Below are the formation energy, effective electron mass and bulk modulus of 16 crystals of three elements. Every value was computed with revPBE using SIESTA.

\begin{tabular}{lrrrr}
\hline
crystal & structure & formation energy (eV/atom) & electron mass (mₑ) & bulk modulus (GPa) \\
\hline
Al3SbAs2 & Imm2 & -0.39 & 0.099 & 58 \\
YIn2N3 & P-3m1 & -0.42 & 0.100 & 144 \\
InBN2 & P-4m2 & 0.04 & 0.152 & 192 \\
Pb2SeS & P3m1 & -0.59 & 0.191 & 29 \\
CdPbSe2 & R-3m & -0.56 & 0.201 & 49 \\
ScInN2 & R-3m & -0.82 & 0.206 & 170 \\
YAlN2 & P3m1 & -1.28 & 0.242 & 128 \\
ScInN2 & P-4m2 & -0.81 & 0.269 & 122 \\
SnSiO3 & cubic perovskite & -1.55 & 0.286 & 202 \\
LiBiO3 & R-3 & -1.00 & 0.350 & 53 \\
ScGaO3 & R32 & -2.51 & 0.414 & 170 \\
SnSiO4 & F-43m & -1.62 & 0.454 & 95 \\
CsNaF2 & R-3m & -2.76 & 0.459 & 27 \\
MgZnF4 & Cmmm & -2.94 & 0.509 & 90 \\
SnCO4 & I-4 & -1.01 & 0.683 & 43 \\
CaAg2O2 & C2/c & -1.20 & 0.832 & 39 \\
\hline
\end{tabular}

The effective electron mass is largest for CaAg2O2 and smallest for Al3SbAs2, at 0.832 mₑ and 0.099 mₑ respectively. The formation energy and the effective electron mass run roughly against each other in this table, in that a higher formation energy usually comes with a smaller effective electron mass. One exception is SnCO4 against ScGaO3: SnCO4 has the higher formation energy (-1.01 eV/atom against -2.51 eV/atom), yet its effective electron mass is larger, at 0.683 mₑ compared with 0.414 mₑ. Taking only the 6 crystals that contain oxygen, the mean effective electron mass is 0.503 mₑ. For the others it is 0.243 mₑ. The formation energy of LiBiO3 and of SnCO4 is nearly identical, at -1.00 eV/atom and -1.01 eV/atom, yet the effective electron mass is 0.350 mₑ for LiBiO3 and 0.683 mₑ for SnCO4.